**Calculated change in volume per atom, distance to the site's neighbours and density of states near the Fermi level of point defects in crystals that contain sulfur**

Calculations with LDA in CP2K 2026.2 provide the change in volume per atom, distance to the site's neighbours and density of states near the Fermi level of 10 point defects in crystals that contain sulfur, which are set out in the table below.

```json
[
  {"crystal": "NiS", "crystal structure": "NiAs type", "defect": "8.33% P, −1.5% biaxial strain in the (0001) plane", "change in volume (%)": -0.2, "mean distance to neighbours (Å)": 2.2538, "DOS within 0.4 eV of the Fermi level (states/eV per atom)": 0.647},
  {"crystal": "VS2", "crystal structure": "CdI2 type", "defect": "5.56% Sb", "change in volume (%)": 2.1, "mean distance to neighbours (Å)": 2.7115, "DOS within 0.4 eV of the Fermi level (states/eV per atom)": 0.588},
  {"crystal": "Sn2Te2SeS", "crystal structure": "P3m1", "defect": "12.5% Bi", "change in volume (%)": 0.7, "mean distance to neighbours (Å)": 2.8142, "DOS within 0.4 eV of the Fermi level (states/eV per atom)": 0.428},
  {"crystal": "TiSeS", "crystal structure": "P-3m1", "defect": "12.5% Bi", "change in volume (%)": 1.9, "mean distance to neighbours (Å)": 2.8907, "DOS within 0.4 eV of the Fermi level (states/eV per atom)": 0.402},
  {"crystal": "TiMoSeS3", "crystal structure": "P3m1", "defect": "As-doped, cell of 24 atoms", "change in volume (%)": 0.2, "mean distance to neighbours (Å)": 2.5843, "DOS within 0.4 eV of the Fermi level (states/eV per atom)": 0.363},
  {"crystal": "Sn2TeSeS2", "crystal structure": "P3m1", "defect": "Bi-doped, −2% biaxial strain in the (0001) plane, cell of 24 atoms", "change in volume (%)": 2.8, "mean distance to neighbours (Å)": 2.9298, "DOS within 0.4 eV of the Fermi level (states/eV per atom)": 0.276},
  {"crystal": "Cd3Se2S", "crystal structure": "P-3m1", "defect": "Sb-doped, cell of 24 atoms", "change in volume (%)": 2.7, "mean distance to neighbours (Å)": 2.8475, "DOS within 0.4 eV of the Fermi level (states/eV per atom)": 0.268},
  {"crystal": "GeSeS", "crystal structure": "P-3m1", "defect": "4.17% In", "change in volume (%)": 0.6, "mean distance to neighbours (Å)": 2.6571, "DOS within 0.4 eV of the Fermi level (states/eV per atom)": 0.232},
  {"crystal": "Al2CS", "crystal structure": "R3m", "defect": "25% P", "change in volume (%)": 0.4, "mean distance to neighbours (Å)": 1.7597, "DOS within 0.4 eV of the Fermi level (states/eV per atom)": 0.188},
  {"crystal": "TiS2", "crystal structure": "CdI2 type", "defect": "11.1% Sc, +3% biaxial strain in the (0001) plane", "change in volume (%)": -0.3, "mean distance to neighbours (Å)": 2.5131, "DOS within 0.4 eV of the Fermi level (states/eV per atom)": 0.178}
]
```

On the whole, crystals with a larger distance to the site's neighbours also tend to have a larger change in volume per atom, although the tendency is not without exceptions. TiS2 with 11.1% Sc runs against this tendency: its distance to the site's neighbours of 2.5131 Å is larger than that of Al2CS with 25% P (1.7597 Å), yet its change in volume per atom, -0.3 %, is smaller than the 0.4 % found for Al2CS with 25% P. The 6 crystals that contain selenium have a mean distance to the site's neighbours of 2.7873 Å, while the remaining ones have a mean of 2.3095 Å.